### Band gap and formation energy across crystals of space group R-3m that contain sulfur, calculated values

For 10 crystals of space group R-3m that contain sulfur I calculated the band gap and formation energy with r2SCAN in GPAW. The results are in the table that follows. Mean atomic masses are taken from the formulas, not from the calculations.

```
crystal  band gap (eV)  mean atomic mass (u)  formation energy (eV/atom)
ZrTiS4            0.00                 44.56                       -1.31
CsPt2S3           1.46                103.21                       -0.86
RbPt2S3           1.44                 95.30                       -0.84
KPt2S3            1.40                 87.57                       -0.83
NaPt2S3           1.22                 84.89                       -0.75
ZrSiS4            0.00                 41.26                       -0.62
InAgS2            0.38                 71.70                       -0.55
CuInS2            0.00                 60.62                       -0.49
MoSn3S8           0.00                 59.05                       -0.49
Bi2S3             0.00                102.83                        0.28
```

In general, a higher mean atomic mass goes with a larger band gap in this set, with some exceptions. One exception is Bi2S3: its mean atomic mass is higher than that of NaPt2S3 (102.83 u against 84.89 u), yet its band gap is smaller (0.00 eV against 1.22 eV). I split the table into the 4 crystals that contain platinum and the remainder. The mean band gap is 1.38 eV in the first group and 0.06 eV in the second.